# Calculated outward shift of the neighbours and density of states near the Fermi level of point defects in crystals that contain antimony

This table gives outward shift of the neighbours and density of states near the Fermi level for 13 point defects in crystals that contain antimony. Calculations done in the unnamed code at the PBE level.

<table>
<tr><th>crystal</th><th>crystal structure</th><th>defect</th><th>mean outward shift of neighbours (Å)</th><th>DOS within 0.4 eV of the Fermi level (states/eV per atom)</th></tr>
<tr><td>Ru2SbP</td><td>Pmn2_1</td><td>P vacancy, cell of 31 atoms</td><td>0.121</td><td>0.707</td></tr>
<tr><td>FeSb3</td><td>Im-3</td><td>Fe vacancy, cell of 31 atoms</td><td>0.053</td><td>0.719</td></tr>
<tr><td>NiSb</td><td>NiAs type</td><td>Sb vacancy, cell of 47 atoms</td><td>0.049</td><td>0.621</td></tr>
<tr><td>BaSrPt2Sb6</td><td>Amm2</td><td>Sb vacancy (site 2 of 3), cell of 29 atoms</td><td>-0.021</td><td>0.459</td></tr>
<tr><td>GaIn6Sb7</td><td>R3m</td><td>In-on-Sb antisite (site 5 of 7), cell of 42 atoms</td><td>-0.025</td><td>0.158</td></tr>
<tr><td>Ta3Mn3Sb2</td><td>Pmm2</td><td>Mn-on-Sb antisite (site 1 of 2), cell of 32 atoms</td><td>-0.126</td><td>0.831</td></tr>
<tr><td>GaAlSb2</td><td>C2/m</td><td>Ga-on-Sb antisite, cell of 32 atoms</td><td>-0.137</td><td>0.417</td></tr>
<tr><td>Li2Zn2GaSb</td><td>Pm</td><td>Ga-on-Sb antisite (next to 6 Li and 5 Zn), cell of 36 atoms</td><td>-0.148</td><td>0.241</td></tr>
<tr><td>Ga4In2Sb5P</td><td>Pm</td><td>Ga vacancy (site 4 of 4), cell of 23 atoms</td><td>-0.226</td><td>0.334</td></tr>
<tr><td>Ga2In2Sb3As</td><td>R3m</td><td>Ga vacancy (next to 1 As and 3 Sb), cell of 31 atoms</td><td>-0.240</td><td>0.284</td></tr>
<tr><td>Ga2SbAs</td><td>R3m</td><td>Sb vacancy, cell of 51 atoms</td><td>-0.323</td><td>0.111</td></tr>
<tr><td>Ga4B2SbP5</td><td>P3m1</td><td>Ga vacancy (site 1 of 4), cell of 35 atoms</td><td>-0.334</td><td>0.161</td></tr>
<tr><td>Ga2BiSb</td><td>R3m</td><td>Ga vacancy (next to 3 Bi and 1 Sb), cell of 27 atoms</td><td>-0.387</td><td>0.290</td></tr>
</table>

Crystals with a higher density of states near the Fermi level mostly have a larger outward shift of the neighbours too. Not without exceptions. The Ga vacancy in Ga4In2Sb5P and the In-on-Sb antisite in GaIn6Sb7 go against this. Density of states near the Fermi level: 0.334 states/eV per atom for the Ga vacancy in Ga4In2Sb5P, 0.158 states/eV per atom for the In-on-Sb antisite in GaIn6Sb7. Outward shift of the neighbours: -0.226 Å for the Ga vacancy in Ga4In2Sb5P, -0.025 Å for the In-on-Sb antisite in GaIn6Sb7. So the Ga vacancy in Ga4In2Sb5P has the higher density of states near the Fermi level but the smaller outward shift of the neighbours.

The In-on-Sb antisite in GaIn6Sb7 and the Ga vacancy in Ga4B2SbP5 barely differ in density of states near the Fermi level (0.158 states/eV per atom, 0.161 states/eV per atom). In outward shift of the neighbours they are well apart (-0.025 Å, -0.334 Å). For outward shift of the neighbours, the P vacancy in Ru2SbP is at the top with 0.121 Å and the Ga vacancy in Ga2BiSb at the bottom with -0.387 Å.